Computed defect formation energy and maximum gap near the Fermi level of point defects in crystals that contain indium

Here we have 19 point defects in crystals that contain indium. Their defect formation energy and maximum gap near the Fermi level were computed with PBE, using GPAW.

| crystal | crystal structure | defect | defect formation energy (eV) | max. gap near the Fermi level (eV) |
|---|---|---|---|---|
| Al3InO6 | R3 | Al-on-In antisite, cell of 40 atoms | −3.39 | 3.7 |
| InCl | Cmcm | F interstitial, cell of 25 atoms | −2.12 | 1.6 |
| InP | zinc blende | F interstitial, cell of 33 atoms | −1.84 | 0.5 |
| In2CdO4 | spinel | In-on-Cd antisite, cell of 28 atoms | −0.41 | 0.6 |
| GaInS2 | – | Ga-on-In antisite, sheet, cell of 36 atoms | −0.34 | 1.8 |
| InBiSe3 | – | Se vacancy (next to 1 Bi and 2 In), sheet, cell of 19 atoms | 1.85 | 0.3 |
| AlInAs2 | P-4m2 | As-on-Al antisite, +2% biaxial strain in the (001) plane, cell of 32 atoms | 1.96 | 0.4 |
| InSb | zinc blende | Sb vacancy, cell of 31 atoms | 2.00 | 0.2 |
| InAs | zinc blende | As-on-In antisite, cell of 32 atoms | 2.08 | 0.3 |
| Sc4InN5 | C2/m | N vacancy (next to 2 In and 4 Sc), cell of 29 atoms | 2.11 | 0.5 |
| YSc2InN4 | C2/m | N vacancy (next to 2 In, 3 Sc and 1 Y), cell of 31 atoms | 2.17 | 0.6 |
| Sc2Al3In3N8 | Cmm2 | In-on-Al antisite (site 1 of 2), cell of 32 atoms | 2.69 | 1.5 |
| YAlIn2N4 | P3m1 | N vacancy (next to 1 Al), +1.5% biaxial strain in the (0001) plane, cell of 31 atoms | 3.38 | 0.7 |
| InHF2 | P4/mmm | F vacancy, cell of 31 atoms | 3.55 | 1.0 |
| Al3InN4 | Pm | N vacancy (site 3 of 4), cell of 31 atoms | 4.00 | 2.4 |
| ScZnInO4 | Imma | O vacancy (next to 2 In, 1 Sc and 1 Zn), cell of 27 atoms | 4.09 | 1.4 |
| Cs2InAgBr6 | Fm-3m | Cs vacancy, cell of 29 atoms | 4.59 | 0.5 |
| AlIn3N4 | P3m1 | In vacancy (site 1 of 3), cell of 31 atoms | 5.83 | 0.2 |
| ZnIn2O4 | spinel | Zn vacancy, cell of 27 atoms | 6.10 | 1.2 |

Averaged over the 4 crystals that contain oxygen, the maximum gap near the Fermi level is 1.7 eV, compared with 0.8 eV for the rest. Knowing the defect formation energy of a crystal here tells you little about its maximum gap near the Fermi level. Defect energies here are for neutral defects, with atoms taken from or given to the pure elements.